Calculations with r2SCAN+D3(BJ) in the unnamed code gave the change in volume per atom, maximum atomic spin moment and maximum gap near the Fermi level listed here for 16 point defects in crystals that contain nitrogen.

```
crystal       crystal structure                      defect  change in volume (%)  max. spin moment of an atom (μB)  max. gap near the Fermi level (eV)
Mg2InSbN4                Pmn2_1  Ge-doped, cell of 32 atoms                  -1.5                              0.29                               1.616
AlN                    wurtzite  Li-doped, cell of 72 atoms                   0.5                              0.45                               4.221
ScAlGa2In2N6                 Cm   C-doped, cell of 36 atoms                   0.6                              0.36                               0.832
GaInN2                       Cm   C-doped, cell of 36 atoms                   0.6                              0.36                               0.401
Ge3N4                      P31c   V-doped, cell of 28 atoms                   0.8                              0.80                               1.349
Sc2GaIn2N5                   Cm   C-doped, cell of 30 atoms                   0.9                              0.37                               1.625
YScInN3                    I4mm   C-doped, cell of 30 atoms                   0.9                              0.52                               0.418
Si3N4                    P6_3/m   C-doped, cell of 42 atoms                   1.0                              0.40                               2.815
Si2GeN4                    Imma   C-doped, cell of 28 atoms                   1.2                              0.33                               1.051
Hf3Ge3N8                   Imm2   C-doped, cell of 28 atoms                   1.4                              0.39                               0.612
GaN                    wurtzite  Pt-doped, cell of 36 atoms                   1.5                              1.18                               0.831
Mg2PN3                   Cmc2_1  In-doped, cell of 48 atoms                   1.9                              0.17                               2.489
MgGeN2                   Pna2_1  In-doped, cell of 32 atoms                   2.8                              0.21                               2.884
BaHfN2                   P4/nmm  Ge-doped, cell of 32 atoms                   4.3                              0.31                               0.419
ZnGeN2                   Pna2_1  Si-doped, cell of 32 atoms                   4.5                              0.24                               0.707
Zn2PN3                   Cmc2_1  Se-doped, cell of 36 atoms                   4.7                              0.12                               1.299
```

Across the table, the maximum gap near the Fermi level gave no clear indication of the maximum atomic spin moment. Across the table, the 3 crystals that contain magnesium had a mean maximum gap near the Fermi level of 2.330 eV, and the others one of 1.275 eV. With almost equal maximum gap near the Fermi level (0.832 eV for C-doped ScAlGa2In2N6, 0.831 eV for Pt-doped GaN), the two differed clearly in maximum atomic spin moment, at 0.36 μB and 1.18 μB.